Here are 17 crystals that contain tellurium. Their band gaps were calculated with GLLB-SC in GPAW. Geometries come from an earlier relaxation with r2SCAN. Mean atomic mass comes straight from the formula, not from the calculations.

\begin{tabular}{lrrr}
\hline
crystal & structure & band gap (eV) & mean atomic mass (u) \\
\hline
Ga2TeS2 & I4\_1md & 3.56 & 66 \\
Sr2TeSe & R-3m & 3.64 & 95 \\
Pb4TeSeS2 & Fmm2 & 1.17 & 137 \\
Ge4SnTe5 & Cm & 0.69 & 105 \\
Mg8TeSe3S4 & P3m1 & 3.05 & 43 \\
Cd2TeSe & Cm & 1.13 & 108 \\
ZnTe & wurtzite & 1.99 & 96 \\
Pb2TeSe & Cm & 1.26 & 155 \\
Ge4Te2SeS & C2/m & 0.54 & 82 \\
Mg2Zn2Cd4Te5Se3 & Pm & 1.50 & 94 \\
Pb2TeSe & P4mm & 1.00 & 155 \\
MgTe & wurtzite & 4.54 & 76 \\
Ge2SnTe3 & Immm & 0.32 & 108 \\
Zn4TeSeS2 & Pm & 1.80 & 67 \\
Ga2TeSeS & Cc & 3.10 & 76 \\
Sn4TeSeS6 & C2 & 2.88 & 73 \\
BaTeF6 & Fdd2 & 8.26 & 47 \\
\hline
\end{tabular}

Crystals with a higher mean atomic mass mostly have a smaller band gap. One exception is Sr2TeSe. Its mean atomic mass is higher than that of Zn4TeSeS2 (95 u vs 67 u), but its band gap is larger (3.64 eV vs 1.80 eV). Another exception is Pb2TeSe (Cm) against Ge4Te2SeS. The mean atomic mass of Pb2TeSe (Cm) is higher, 155 u against 82 u, but its band gap of 1.26 eV is larger than the 0.54 eV of Ge4Te2SeS.